**Computed minimum optical phonon frequency and density for crystals that contain phosphorus**

All values of minimum optical phonon frequency and density in the table refer to 9 crystals that contain phosphorus and were computed with the unnamed code at the PBEsol level.

| crystal | structure | min. optical phonon at Γ (cm⁻¹) | density (g/cm³) |
|---|---|---|---|
| NbPS4 | I-4 | 98.5 | 2.835 |
| NaSnP | P4/nmm | 50.5 | 3.641 |
| AlGa3P4 | P-43m | 97.1 | 3.699 |
| Ge3P4 | P31c | 51.6 | 3.813 |
| Cr3PO7 | R3m | -114.6 | 4.009 |
| InBP2 | P3m1 | 71.1 | 4.397 |
| MgPbAsP | I2_12_12_1 | 49.0 | 5.088 |
| RbCd4P3 | R-3m | 39.2 | 5.325 |
| Ga2PN | P4/mmm | -233.0 | 5.779 |

A lower density is mostly found in crystals whose minimum optical phonon frequency is higher. This trend does not hold for every pair, however. Of InBP2 and NaSnP, InBP2 has the higher minimum optical phonon frequency (71.1 cm⁻¹ against 50.5 cm⁻¹), yet its density (4.397 g/cm³) is higher than that of NaSnP (3.641 g/cm³). Among the crystals in the table, NbPS4 has the highest minimum optical phonon frequency (98.5 cm⁻¹), whereas Ga2PN has the lowest (-233.0 cm⁻¹).

In the phonon frequencies listed in this table, negative values denote imaginary frequencies, which indicate that the structure is not stable in this form.